Films with (110) faces: surface energy and mean nearest-neighbour distance

Let's look at 16 films with (110) faces. We use LAMMPS 22 Jul 2025 with EAM to calculate their surface energy and mean nearest-neighbour distance, and the table sums them up.

```json
[
  {"crystal": "Ni(110)", "crystal structure": "fcc", "film": "14.7 Å", "surface energy (J/m²)": 1.7, "mean nearest-neighbour distance (Å)": 2.48},
  {"crystal": "Fe2CoPt(110)", "crystal structure": "Pmmm", "film": "8.5 Å", "surface energy (J/m²)": 2.1, "mean nearest-neighbour distance (Å)": 2.48},
  {"crystal": "FeCo4(110)", "crystal structure": "I4/mmm", "film": "3.5 Å", "surface energy (J/m²)": 2.0, "mean nearest-neighbour distance (Å)": 2.48},
  {"crystal": "FeCoPt2(110)", "crystal structure": "Pmmm", "film": "8.7 Å", "surface energy (J/m²)": 2.5, "mean nearest-neighbour distance (Å)": 2.56},
  {"crystal": "W5Mo2(110)", "crystal structure": "C2/m", "film": "12.9 Å", "surface energy (J/m²)": 2.8, "mean nearest-neighbour distance (Å)": 2.70},
  {"crystal": "Co2Ag(110)", "crystal structure": "I4/mmm", "film": "9.4 Å", "surface energy (J/m²)": 1.5, "mean nearest-neighbour distance (Å)": 2.51},
  {"crystal": "CoNiPt(110)", "crystal structure": "I4mm", "film": "3.7 Å", "surface energy (J/m²)": 2.5, "mean nearest-neighbour distance (Å)": 2.51},
  {"crystal": "CoNi2Cu2(110)", "crystal structure": "I4/mmm", "film": "5.3 Å", "surface energy (J/m²)": 1.8, "mean nearest-neighbour distance (Å)": 2.49},
  {"crystal": "NiPt(110)", "crystal structure": "P4/mmm", "film": "11.4 Å", "surface energy (J/m²)": 2.5, "mean nearest-neighbour distance (Å)": 2.57},
  {"crystal": "FeCoPd(110)", "crystal structure": "I4mm", "film": "3.9 Å", "surface energy (J/m²)": 1.8, "mean nearest-neighbour distance (Å)": 2.47},
  {"crystal": "TiAl(110)", "crystal structure": "P4/mmm", "film": "4.0 Å", "surface energy (J/m²)": 1.3, "mean nearest-neighbour distance (Å)": 2.80},
  {"crystal": "AlCo(110)", "crystal structure": "CsCl type", "film": "4.0 Å", "surface energy (J/m²)": 3.0, "mean nearest-neighbour distance (Å)": 2.44},
  {"crystal": "FeCo(110)", "crystal structure": "CsCl type", "film": "4.0 Å", "surface energy (J/m²)": 1.8, "mean nearest-neighbour distance (Å)": 2.43},
  {"crystal": "Re2W5(110)", "crystal structure": "C2/m", "film": "12.9 Å", "surface energy (J/m²)": 2.6, "mean nearest-neighbour distance (Å)": 2.65},
  {"crystal": "CoNi2Cu(110)", "crystal structure": "P4mm", "film": "7.1 Å", "surface energy (J/m²)": 1.8, "mean nearest-neighbour distance (Å)": 2.48},
  {"crystal": "TiTa3(110)", "crystal structure": "Fm-3m", "film": "9.3 Å", "surface energy (J/m²)": 1.8, "mean nearest-neighbour distance (Å)": 2.80}
]
```

If we plot mean nearest-neighbour distance against surface energy for these crystals, we get no clear pattern. Of all these crystals, TiAl(110) shows the lowest surface energy at 1.3 J/m², while AlCo(110) reaches 3.0 J/m², the highest surface energy here.